Crystals that contain oxygen: calculated minimum direct gap and effective electron mass

The minimum direct gap and effective electron mass of 14 crystals that contain oxygen were calculated with mBJ, using VASP, and are collected in the table. The crystal structures had been relaxed beforehand with PBEsol. The mean atomic mass is not a result of the calculations but follows directly from the chemical formula.

```
crystal,minimum direct gap (eV),mean atomic mass (u),electron mass (mₑ)
TiPbTeO2 (P4mm),0.89,83,0.70
Si2SnPbO8 (Imm2),2.47,43,0.30
TiO2 (I4_1/amd),3.54,27,0.84
Li2TaNbO6 (R-3),3.98,38,0.80
NaInO2 (R-3m),4.33,42,0.43
ScAl2InO6 (Imm2),4.34,31,0.60
MgAlInO4 (R3m),4.81,33,0.42
CaZnO2 (Pmmn),4.91,34,0.42
Zr3HfO8 (C222),5.08,48,0.81
ScZn2Al3O8 (R-3m),5.51,27,0.47
Sr2HfSnO6 (C2/m),5.58,57,0.52
HfO2 (P2_1/c),5.76,70,1.40
AlGaO3 (R3c),5.97,29,0.39
Hf2SiGeO8 (I-4),6.54,49,1.49
```

Among the entries, the largest minimum direct gap belongs to Hf2SiGeO8, at 6.54 eV, and the smallest to TiPbTeO2, at 0.89 eV. Sorting the crystals by effective electron mass does not produce any clear ordering in minimum direct gap. A mean minimum direct gap of 5.74 eV is found for the 4 crystals that contain hafnium, against 4.08 eV for the rest.

Whether each of these crystals can actually be made is not shown by such calculations. Some are known only on paper.